For 7 crystals that contain oxygen I computed the density, formation energy and volume per atom with SevenNet-0+D3(BJ) in SevenNet 0.13.0. The table gives the results.

| crystal | structure | density (g/cm³) | formation energy (eV/atom) | volume per atom (Å³) |
|---|---|---|---|---|
| In2O3 | R-3c | 7.1 | -1.6786 | 13.1 |
| BaSrCuO3 | Imm2 | 5.9 | -2.1069 | 15.9 |
| BaAl2SnO6 | R32 | 6.0 | -2.4473 | 11.2 |
| KNbO3 | R-3 | 3.9 | -2.4867 | 15.4 |
| LaAl2BiO6 | I-42m | 7.7 | -2.8299 | 10.8 |
| ZrO2 | fluorite | 6.1 | -3.3889 | 11.2 |
| Lu2ScAlO6 | C2/m | 7.8 | -3.5319 | 11.0 |

In general, where the volume per atom is larger, the density tends to be lower. One exception is In2O3: its volume per atom is larger than that of BaAl2SnO6 (13.1 Å³ against 11.2 Å³), yet its density is higher (7.1 g/cm³ against 6.0 g/cm³). The higher density of In2O3 comes from its heavier atoms. On average they weigh 56 u, compared with 41 u for BaAl2SnO6, and this outweighs the larger volume per atom of In2O3. The mean density is 7.2 g/cm³ for the 3 crystals that contain aluminium and 5.8 g/cm³ for the remaining ones. Of all entries, Lu2ScAlO6 shows the highest density, at 7.8 g/cm³, while the lowest density belongs to KNbO3, at 3.9 g/cm³.